Calculations with GFN1-xTB in tblite 0.8.0 provided the distance to the site's neighbours and change in volume per atom for the 6 arsenic-doped crystals that contain phosphorus in the following table.

```
crystal,crystal structure,defect,mean distance to neighbours (Å),change in volume (%)
In4SbP3,P-43m,"As-doped, cell of 32 atoms",2.64,0.4
AlGa2In2P5,I-4m2,"As-doped, cell of 50 atoms",2.61,0.2
GaP,I-4m2,"As-doped, +2.4% biaxial strain in the (001) plane, cell of 32 atoms",2.49,0.2
Ga3In2P5,Imm2,"As-doped, cell of 30 atoms",2.48,0.1
AlP,zinc blende,"As-doped, cell of 54 atoms",2.46,-0.1
Al2GaBP4,Pm,"As-doped, cell of 32 atoms",2.08,0.1
```

For distance to the site's neighbours, the extremes are As-doped In4SbP3 with 2.64 Å and As-doped Al2GaBP4 with 2.08 Å. Where the change in volume per atom is larger, the distance to the site's neighbours is in most cases larger too. Compared with As-doped AlP, As-doped Al2GaBP4 has the larger change in volume per atom (0.1 % against -0.1 %), but its distance to the site's neighbours, 2.08 Å, is smaller than the 2.46 Å of As-doped AlP.